**Calculated band gap and density for crystals of space group P31m**

This table covers 11 crystals of space group P31m. It gives their band gap and density, calculated with PBE. The program was VASP 6.6.1.

```
crystal,band gap (eV),density (g/cm³)
AlGa2In3As6,0.000,4.99
Li3Al2GaO6,1.367,3.14
Ga6AsN5,0.824,5.85
GePb6C5,0.000,9.02
Zn5CuO6,0.000,5.45
AlGa2In3P6,0.848,4.09
Mg5ZnO6,2.926,3.21
AlGa2In3N6,0.476,6.02
Li3Sc2AlAs3I3,1.121,4.10
B6Sb2PN3,0.000,4.81
AlGa2In3Sb6,0.000,5.17
```

The mean band gap is 1.431 eV for the 3 crystals that contain oxygen, and 0.409 eV for the rest. In most cases a higher density goes with a smaller band gap. This is a tendency, not a law.

An exception: Ga6AsN5 has a higher density than B6Sb2PN3 (5.85 g/cm³ against 4.81 g/cm³). Its band gap is larger all the same (0.824 eV against 0.000 eV). AlGa2In3N6 is also an exception. Its density is higher than that of AlGa2In3As6, 6.02 g/cm³ against 4.99 g/cm³. Yet its band gap is larger: 0.476 eV against 0.000 eV.